# Films that contain vanadium: computed density of states near the Fermi level, surface energy and work function

The density of states near the Fermi level, surface energy and work function of 11 films that contain vanadium, calculated at the PBEsol level with Quantum ESPRESSO, are listed in the table.

```json
[
  {"crystal": "Nb3V(100)", "crystal structure": "Pmma", "film": "4.8 Å", "DOS within 0.2 eV of the Fermi level (states/eV per atom)": 0.93, "surface energy (J/m²)": 2.5, "work function (eV)": 3.77},
  {"crystal": "Ti2VSi3(010)", "crystal structure": "Amm2", "film": "5.6 Å", "DOS within 0.2 eV of the Fermi level (states/eV per atom)": 0.78, "surface energy (J/m²)": 2.3, "work function (eV)": 4.58},
  {"crystal": "VCr2As2I2(001)", "crystal structure": "C2/m", "film": "18.4 Å", "DOS within 0.2 eV of the Fermi level (states/eV per atom)": 0.43, "surface energy (J/m²)": 0.1, "work function (eV)": 4.02},
  {"crystal": "TiTa2VC4(010)", "crystal structure": "C2/m", "film": "4.6 Å", "DOS within 0.2 eV of the Fermi level (states/eV per atom)": 0.58, "surface energy (J/m²)": 3.8, "work function (eV)": 4.13},
  {"crystal": "VSnH(11-20)", "crystal structure": "P-6m2", "film": "6.5 Å", "DOS within 0.2 eV of the Fermi level (states/eV per atom)": 0.76, "surface energy (J/m²)": 1.4, "work function (eV)": 4.20},
  {"crystal": "V2W3(110)", "crystal structure": "C2/m", "film": "12.3 Å", "DOS within 0.2 eV of the Fermi level (states/eV per atom)": 0.81, "surface energy (J/m²)": 3.6, "work function (eV)": 4.50},
  {"crystal": "NbVCN(11-20)", "crystal structure": "P3m1", "film": "4.3 Å", "DOS within 0.2 eV of the Fermi level (states/eV per atom)": 0.78, "surface energy (J/m²)": 3.0, "work function (eV)": 3.98},
  {"crystal": "VSe(10-10)", "crystal structure": "NiAs type", "film": "6.3 Å", "DOS within 0.2 eV of the Fermi level (states/eV per atom)": 1.01, "surface energy (J/m²)": 0.7, "work function (eV)": 4.55},
  {"crystal": "TaVN2(100)", "crystal structure": "Imm2", "film": "7.1 Å", "DOS within 0.2 eV of the Fermi level (states/eV per atom)": 0.68, "surface energy (J/m²)": 3.4, "work function (eV)": 4.33},
  {"crystal": "TaVC(11-20)", "crystal structure": "P3m1", "film": "6.0 Å", "DOS within 0.2 eV of the Fermi level (states/eV per atom)": 1.00, "surface energy (J/m²)": 3.7, "work function (eV)": 3.65},
  {"crystal": "VBe2(10-10)", "crystal structure": "P6_3/mmc", "film": "11.3 Å", "DOS within 0.2 eV of the Fermi level (states/eV per atom)": 0.63, "surface energy (J/m²)": 3.0, "work function (eV)": 4.13}
]
```

The upper end of the work function range is occupied by Ti2VSi3(010) (4.58 eV) and the lower end by TaVC(11-20) (3.65 eV). The work functions are not ordered in any evident manner by the surface energies. A mean work function of 3.92 eV is found for the 3 crystals that contain carbon, and of 4.26 eV for the others.